The table lists the transverse speed of sound, shear modulus and mean nearest-neighbour distance of 12 crystals that contain thorium, calculated with MACE-MPA-0 in MACE 0.3.16.

| crystal | structure | transverse speed of sound (km/s) | shear modulus (GPa) | mean nearest-neighbour distance (Å) |
|---|---|---|---|---|
| ThSiO4 | I4_1/amd | 3.06 | 61 | 1.78 |
| ThNi2 | P6/mmm | 1.02 | 11 | 2.59 |
| ThIr2 | cubic Laves | 1.61 | 46 | 2.88 |
| ThLaZn4 | Pmma | 1.90 | 29 | 2.84 |
| ThAu | Cmcm | 1.06 | 15 | 3.07 |
| ThZr2O6 | C2/m | 3.05 | 58 | 2.09 |
| ThCo2As2 | P4/nmm | 2.46 | 61 | 2.52 |
| Th2Zn17 | R-3m | 2.41 | 48 | 2.66 |
| Th2AlH4 | I4/mcm | 2.62 | 60 | 2.24 |
| ThBaTe4 | C2/m | 1.34 | 12 | 3.19 |
| ThPbBr6 | P-31c | 1.21 | 7 | 2.89 |
| ThPt | Cmcm | 1.22 | 22 | 2.99 |

ThSiO4 has the highest transverse speed of sound in the table, 3.06 km/s. The lowest is that of ThNi2, 1.02 km/s. A higher transverse speed of sound mostly goes with a higher shear modulus in these crystals. The trend does not hold for ThZr2O6 relative to ThCo2As2: transverse speed of sound 3.05 km/s against 2.46 km/s, shear modulus 58 GPa against 61 GPa. The crystal with the higher transverse speed of sound thus has the lower shear modulus.